Calculated net spin moment per atom and Fermi velocity of crystals that contain platinum

This entry collects the net spin moment per atom and Fermi velocity of 8 crystals that contain platinum. The values are results of vdW-DF-C09 calculations performed with SIESTA.

| crystal | net moment per atom (μB) | mean Fermi velocity (×10⁵ m/s) |
|---|---|---|
| NiPt (WC type) | 0.5 | 2.4 |
| Ni2Pt (Immm) | 0.5 | 2.7 |
| FeCoNiPt (Pmm2) | 1.4 | 2.8 |
| CoPt (CsCl type) | 1.1 | 2.3 |
| FePt (R-3m) | 1.6 | 4.3 |
| NiPt (R-3m) | 0.5 | 3.2 |
| CoPt (P4/mmm) | 1.1 | 3.9 |
| ZnNiPt2 (P4/mmm) | 0.1 | 3.3 |

At the upper end of the range in net spin moment per atom stands FePt, with 1.6 μB. At the lower end stands ZnNiPt2, with 0.1 μB. No clear relation between the net spin moment per atom and the Fermi velocity can be discerned in this table. Taking separately the 5 crystals that contain nickel, one obtains a mean net spin moment per atom of 0.6 μB. The remaining crystals give 1.3 μB.